## Point defects in crystals that contain rubidium and their change in volume per atom, maximum atomic spin moment and gap between filled and empty levels

VASP was used with r2SCAN for all entries. The table holds change in volume per atom, maximum atomic spin moment and gap between filled and empty levels. It covers 13 point defects in crystals that contain rubidium.

| crystal | crystal structure | defect | change in volume (%) | max. spin moment of an atom (μB) | gap between filled and empty levels (eV) |
|---|---|---|---|---|---|
| Rb3Cr2Cl9 | P6_3/mmc | Ta-doped, cell of 28 atoms | 2.12 | 3.33 | 0.000 |
| Rb2SiF6 | Fm-3m | O-doped, cell of 36 atoms | 0.52 | 0.72 | 0.000 |
| Rb2SnCl6 | Fm-3m | Ga-doped, cell of 36 atoms | -1.57 | 0.11 | 0.000 |
| Cs3RbBr4 | Im-3m | Se-doped, cell of 32 atoms | 0.27 | 0.49 | 0.000 |
| RbCdF3 | cubic perovskite | Ag-doped, cell of 35 atoms | -0.46 | 0.56 | 0.000 |
| RbBr | rock salt | 12.5% S | -0.60 | 0.52 | 0.000 |
| Rb2TeSe4 | C2/m | 25% Nb | 2.84 | 0.75 | 0.437 |
| Rb2PtCl4 | P4/mmm | Au-doped, cell of 28 atoms | 0.76 | 0.43 | 0.744 |
| RbKIBr | P4/mmm | Se-doped, cell of 32 atoms | -1.02 | 0.51 | 0.797 |
| Rb2MoO4 | C2/m | N-doped, cell of 28 atoms | 0.88 | 0.55 | 1.200 |
| RbNa2BO3 | Pmmn | Ge-doped, cell of 28 atoms | 6.05 | 0.24 | 1.284 |
| Rb2MnF4 | I4/mmm | Bi-doped, cell of 28 atoms | 7.54 | 4.59 | 1.342 |
| Rb3NbO8 | I-42m | P-doped, cell of 24 atoms | 5.86 | 0.32 | 1.656 |

The gap between filled and empty levels and the change in volume per atom tend to rise together. A larger gap between filled and empty levels usually comes with a larger change in volume per atom. Some crystals may not follow. An exception is Se-doped RbKIBr compared with Ta-doped Rb3Cr2Cl9. Its gap between filled and empty levels is larger: 0.797 eV versus 0.000 eV. Its change in volume per atom is smaller: -1.02 % versus 2.12 %. Bi-doped Rb2MnF4 has the largest change in volume per atom in the table, at 7.54 %. Ga-doped Rb2SnCl6 has the smallest, at -1.57 %. 3 of the crystals contain oxygen. Their mean change in volume per atom is 4.26 %. For the others it is 1.04 %.